Crystals of space group C2: effective hole mass and effective electron mass

We begin with a table of 20 crystals of space group C2 and their effective hole mass and effective electron mass. The values come from calculations with mBJ, carried out in VASP. Before these calculations, the structures had been relaxed with another method, r2SCAN. The column with the mean atomic mass is not calculated. Its values follow from the formula of each crystal.

| crystal | mean atomic mass (u) | hole mass (mₑ) | electron mass (mₑ) |
|---|---|---|---|
| Y2TaNbO8 | 48.3 | 2.21 | 3.266 |
| Ga3InHg2Se8 | 96.9 | 0.42 | 0.192 |
| Cu2B2SeS3 | 40.5 | 0.85 | 0.464 |
| LuYSi2O7 | 39.3 | 3.76 | 1.971 |
| Si2CO6 | 18.2 | 3.27 | 0.598 |
| Mg3Zn3In4N8 | 46.7 | 0.52 | 0.145 |
| AlInHgTe2S2 | 94.5 | 0.47 | 0.229 |
| Mg3Zn3Al4N8 | 27.2 | 1.27 | 0.287 |
| Y3Sc3Ta2O14 | 44.9 | 2.22 | 1.436 |
| Mg2Ag4GeSnSe8 | 81.4 | 0.64 | 0.219 |
| CaAgAuSiS4 | 62.7 | 0.53 | 0.402 |
| GeC3O8 | 19.7 | 2.75 | 1.058 |
| Cu5Au3O4 | 81.1 | 0.84 | 1.106 |
| ZnGe2SnO7 | 40.1 | 2.48 | 0.366 |
| WSnO5 | 54.6 | 4.34 | 1.691 |
| MgZn2CdO4 | 41.4 | 1.37 | 0.384 |
| Ta2Pb3O8 | 85.5 | 1.57 | 0.882 |
| Cu5Ag3O4 | 58.8 | 0.84 | 1.442 |
| SiSn3O8 | 42.7 | 2.67 | 0.389 |
| AlAgTeS | 73.6 | 0.78 | 0.265 |

If we compare the mean atomic mass with the effective hole mass, we see a general tendency for a higher mean atomic mass to come with a smaller effective hole mass. WSnO5 and Mg3Zn3Al4N8 are one example that goes against this tendency. WSnO5 has the higher mean atomic mass (54.6 u against 27.2 u), but its effective hole mass is larger: 4.34 mₑ against 1.27 mₑ. The mean effective hole mass is 2.36 mₑ for the 12 crystals that contain oxygen, and 0.69 mₑ for those that do not.